Here are 7 crystals that contain lanthanum with their net spin moment per atom, density of states near the Fermi level and degree of spin polarisation near the Fermi level. None of these numbers were measured. They come from WC calculations run in SIESTA 5.4.2. Before these calculations, the structures had been relaxed with PBE.

```
crystal,net moment per atom (μB),DOS within 0.2 eV of the Fermi level (states/eV per atom),degree of spin polarisation (%)
LaCoPO (P4/nmm),0.135,0.327,11
LaMn2Si2 (I4/mmm),0.738,0.619,18
LaNiO3 (R-3c),0.086,0.377,34
LaVSO2 (P4/mmm),0.304,0.538,50
LaFeSO2 (P4/mmm),0.667,0.534,56
LaCoO3 (R-3c),0.302,0.805,73
LaCo5 (P6/mmm),1.165,1.658,80
```

LaCo5 has the highest degree of spin polarisation near the Fermi level in the table, at 80 %. LaCoPO has the lowest, at 11 %. Crystals with a higher density of states near the Fermi level mostly have a higher degree of spin polarisation near the Fermi level as well. The rule is not strict, though. The tendency does not hold for LaMn2Si2 and LaFeSO2. With 0.619 states/eV per atom against 0.534 states/eV per atom, LaMn2Si2 has the higher density of states near the Fermi level, but with 18 % against 56 %, its degree of spin polarisation near the Fermi level is lower.